Effective hole mass and minimum direct gap computed for crystals of four elements

For 17 crystals of four elements, the table reports effective hole mass and minimum direct gap as obtained from calculations with r2SCAN. These calculations were carried out in VASP 6.6.1. The crystal structures were relaxed beforehand with PBEsol. Unlike the other columns, the mean atomic mass comes from the formula alone.

| crystal | hole mass (mₑ) | mean atomic mass (u) | minimum direct gap (eV) |
|---|---|---|---|
| Hf2NiPtSn2 (R3m) | 0.492 | 141 | 1.3 |
| Cs2TiAg2Te4 (P4_2/mcm) | 0.408 | 116 | 1.4 |
| AlGa4In2Sb7 (Imm2) | 0.078 | 99 | 0.4 |
| Cd2PbSeS2 (P3m1) | 0.641 | 96 | 1.7 |
| Al2GaInSb4 (Cm) | 0.133 | 91 | 0.8 |
| Mg4SnTe4Se (R3m) | 0.580 | 81 | 1.6 |
| ScTaPb2O6 (Amm2) | 0.595 | 74 | 3.2 |
| MgCd3HgS5 (R3m) | 0.367 | 72 | 1.1 |
| NbGaPb2O6 (Amm2) | 0.567 | 67 | 2.4 |
| Al3Ga4As6P (I-4m2) | 0.219 | 60 | 1.5 |
| Sc2BiBrO4 (P4/mmm) | 1.272 | 55 | 2.7 |
| Y6AlInN8 (P-42m) | 1.604 | 49 | 1.1 |
| Sc2ZrPbO6 (R32) | 2.765 | 48 | 2.8 |
| Zr2HfGeO8 (P-4m2) | 1.376 | 47 | 1.5 |
| ScGaIn2O6 (R3) | 2.071 | 44 | 3.2 |
| CaMg2CdS4 (Cm) | 1.629 | 41 | 3.2 |
| Sr4ZrTi3O12 (Pmmm) | 1.300 | 39 | 2.6 |

At 2.765 mₑ, the effective hole mass of Sc2ZrPbO6 is the largest in the set. At 0.078 mₑ, that of AlGa4In2Sb7 is the smallest. In most cases, a higher mean atomic mass goes with a smaller effective hole mass.

The trend does not hold for Cd2PbSeS2 relative to Al3Ga4As6P. The mean atomic mass is higher for Cd2PbSeS2 (96 u) than for Al3Ga4As6P (60 u). The effective hole mass of Cd2PbSeS2 (0.641 mₑ) is nonetheless larger than that of Al3Ga4As6P (0.219 mₑ). Averaged over the 3 crystals that contain zirconium, the effective hole mass is 1.814 mₑ. For the rest of the table the mean is 0.761 mₑ.